The table lists the Young's modulus and longitudinal speed of sound of 9 crystals of three elements, which we calculate with PBEsol in SIESTA.

```
crystal          structure  Young's modulus (GPa)  longitudinal speed of sound (km/s)
Li2InPb            Heusler                     47                                 3.0
SnPb3Te4             Pm-3m                     72                                 3.3
MnAuSb               I-4m2                     59                                 3.6
CsCdCl3   cubic perovskite                     48                                 4.0
LiLuF4                P2/c                     77                                 4.5
Zr2CoCu                 Pm                     78                                 4.9
CdCoF4                Cmmm                     62                                 5.0
AlGa2As3             I-4m2                    104                                 5.2
Mg3AsP                Cmme                     85                                 6.2
```

A higher Young's modulus tends to go with a higher longitudinal speed of sound in this set. One exception involves SnPb3Te4 and CsCdCl3. The Young's modulus of SnPb3Te4 is higher (72 GPa against 48 GPa), but its longitudinal speed of sound is lower (3.3 km/s against 4.0 km/s). LiLuF4 and CdCoF4 likewise break the pattern. LiLuF4 shows the higher Young's modulus, 77 GPa compared with 62 GPa, but its longitudinal speed of sound is lower, at 4.5 km/s compared with 5.0 km/s for CdCoF4. The longitudinal speed of sound reaches its maximum for Mg3AsP (6.2 km/s) and its minimum for Li2InPb (3.0 km/s).